Exercise: elastic constant C44, elastic constant C11 and formation energy for a set of crystals that contain sulfur

For this exercise, the elastic constant C44, elastic constant C11 and formation energy of 9 crystals that contain sulfur were calculated with SevenNet-0, using SevenNet 0.13.0, and collected in the table below.

```
crystal            C44 (GPa)  C11 (GPa)  formation energy (eV/atom)
NaInS (P4/mmm)          3.73       30.6                       −0.51
ZrPbS2F2 (P4mm)         3.81      103.9                       −1.88
MnCd2NiS4 (P3m1)        9.07       67.5                       −0.46
Mg2Cd3SeS4 (R3m)       10.10       71.2                       −0.92
HgS (zinc blende)      12.79       50.9                       −0.13
Be3HgS4 (P3m1)         27.01      103.8                       −0.70
Zr2SN (P4/mmm)         31.44      259.0                       −1.29
Pb7Se3S4 (R-3m)        33.54       73.3                       −0.55
TiCdSO2 (P4/mmm)       41.34      394.4                       −1.72
```

- As a rule, though not without exceptions, the crystals with the higher elastic constant C11 were those with the lower formation energy.
- This did not hold for MnCd2NiS4 and NaInS. Although the elastic constant C11 was higher for MnCd2NiS4 (67.5 GPa) than for NaInS (30.6 GPa), the formation energy of MnCd2NiS4 (−0.46 eV/atom) was higher than that of NaInS (−0.51 eV/atom).
- At one end of the range stood HgS, with a formation energy of −0.13 eV/atom, the highest formation energy in the table. At the other end stood ZrPbS2F2, with −1.88 eV/atom.
- Although their elastic constants C11 were close (103.9 GPa for ZrPbS2F2, 103.8 GPa for Be3HgS4), the formation energies differed clearly: −1.88 eV/atom against −0.70 eV/atom.

Whether all of these crystals can actually be made was not settled by the calculations, and some of them exist only on paper.